Computed distance to the site's neighbours, change in volume per atom and substitution energy for iodine-doped crystals

In this section I turn to 16 iodine-doped crystals. Their distance to the site's neighbours, change in volume per atom and substitution energy, as listed below, come from calculations with PBEsol that I carried out in GPAW.

```
crystal       crystal structure                     defect  mean distance to neighbours (Å)  change in volume (%)  substitution energy (eV)
Ba2GeTe2Se2              P2_1/m  I-doped, cell of 28 atoms                             3.05                  −0.2                    −0.591
Ga7Te10                     R32  I-doped, cell of 34 atoms                             2.88                   0.2                     0.427
GeSnTeSe                    R3m  I-doped, cell of 28 atoms                             3.10                   0.9                     0.290
MnSe                       R-3m  I-doped, cell of 28 atoms                             2.94                   1.0                     0.897
Cd5HgTe3S3                 P3m1  I-doped, cell of 36 atoms                             3.02                   1.1                    −0.003
Hg2TeS                      R3m  I-doped, cell of 28 atoms                             3.05                   1.3                    −0.404
Zn2TeSe                    P3m1  I-doped, cell of 36 atoms                             2.81                   1.5                     0.795
AlGaTeS2                   Imm2  I-doped, cell of 30 atoms                             2.66                   2.0                     0.798
K3BaSe2Cl                P4/mmm  I-doped, cell of 28 atoms                             3.38                   2.1                     0.955
Li2BrCl                    Imma  I-doped, cell of 32 atoms                             2.80                   2.3                     0.840
Na3AsSe3                  P2_13  I-doped, cell of 28 atoms                             3.03                   2.5                    −0.078
Bi2Sb2Te3Se3               C2/m  I-doped, cell of 30 atoms                             3.19                   2.5                     0.122
Cu3Se2                     Cmm2  I-doped, cell of 30 atoms                             2.87                   2.5                     0.280
ZnSe2                      Pa-3  I-doped, cell of 24 atoms                             2.79                   2.6                     0.813
Cd2Hg2Te3Se                P3m1  I-doped, cell of 32 atoms                             3.10                   2.7                    −0.073
CsCl                  CsCl type  I-doped, cell of 32 atoms                             3.67                   2.7                     0.854
```

- Of the crystals in the table, I-doped CsCl has the largest distance to the site's neighbours, 3.67 Å, and I-doped AlGaTeS2 the smallest, 2.66 Å.
- For these crystals, substitution energy and distance to the site's neighbours seem to vary independently of one another.
- The mean distance to the site's neighbours is 3.28 Å for the 3 crystals that contain chlorine and 2.96 Å for all the others.
- Although the substitution energy of I-doped Li2BrCl (0.840 eV) is close to that of I-doped CsCl (0.854 eV), their distances to the site's neighbours differ markedly, at 2.80 Å and 3.67 Å.

Each defect is taken as neutral, and atoms are exchanged with the pure elements when computing its energy.